Crystals of space group P2 that contain chlorine compared by lattice parameter c, mean nearest-neighbour distance, formation energy and lattice parameter b

The table below gives the lattice parameter c, mean nearest-neighbour distance, formation energy and lattice parameter b of 8 crystals of space group P2 that contain chlorine, calculated with SevenNet-l3i5+D3(BJ) in SevenNet.

| crystal | c (Å) | mean nearest-neighbour distance (Å) | formation energy (eV/atom) | b (Å) |
|---|---|---|---|---|
| ScVCl8 | 6.118 | 2.290 | -1.49 | 6.983 |
| ScNbCl8 | 6.297 | 2.357 | -1.64 | 7.222 |
| HfTiCl8 | 6.241 | 2.320 | -1.81 | 7.230 |
| YTaCl8 | 6.321 | 2.391 | -1.77 | 7.402 |
| ZrHfCl8 | 6.297 | 2.393 | -1.93 | 7.415 |
| ZrHfBr4Cl4 | 6.410 | 2.473 | -1.78 | 7.632 |
| YTaBr4Cl4 | 6.399 | 2.472 | -1.63 | 7.698 |
| ZrHfI4Cl4 | 6.624 | 2.568 | -1.57 | 7.969 |

In most cases, going to a crystal with a larger lattice parameter c also brings a larger mean nearest-neighbour distance. YTaCl8 and ZrHfCl8 run against this: YTaCl8 has the larger lattice parameter c (6.321 Å against 6.297 Å), yet its mean nearest-neighbour distance is smaller (2.391 Å against 2.393 Å). If we split the table, the 3 crystals that contain zirconium average 6.444 Å in lattice parameter c, and the rest average 6.275 Å. The lattice parameter c runs from 6.118 Å for ScVCl8 up to 6.624 Å for ZrHfI4Cl4. A word of caution: whether all of these crystals can be made is not something these calculations reveal. Some exist only on paper.